Calculated values (r2SCAN+rVV10, the unnamed code) of the surface energy and electron affinity are listed for 15 films with (010) faces.

```
crystal	crystal structure	film	surface energy (J/m²)	electron affinity (eV)
FeAsSe(010)	P2_1/c	5.8 Å	1.37	4.7
NbAlO4(010)	Pbcn	11.3 Å	1.43	4.0
LiInSe2(010)	Pna2_1	17.1 Å	0.53	4.1
HfO2(010)	Pnma	9.9 Å	1.82	3.2
PbO2(010)	Pbcn	14.8 Å	1.26	7.2
Sr2FeO3(010)	Immm	7.6 Å	1.20	1.7
Mg2ZnHgO4(010)	Amm2	12.0 Å	0.92	4.8
TaGaO4(010)	P2/c	16.7 Å	1.72	4.1
PdS2(010)	Pbca	8.4 Å	0.85	5.0
InAgS2(010)	Pna2_1	8.2 Å	0.53	4.5
HfSnO4(010)	Cmmm	13.8 Å	1.54	5.2
NbNiO4(010)	P2/c	10.9 Å	1.47	7.9
MgZnO2(010)	Pmc2_1	5.6 Å	1.50	2.9
Pb3SeS2(010)	Immm	12.0 Å	0.32	3.1
SrW2O6(010)	C2/m	17.6 Å	1.20	4.6
```

Range of the surface energy: from 0.32 J/m² for Pb3SeS2(010) to 1.82 J/m² for HfO2(010). The surface energy does not follow the electron affinity in any clear way.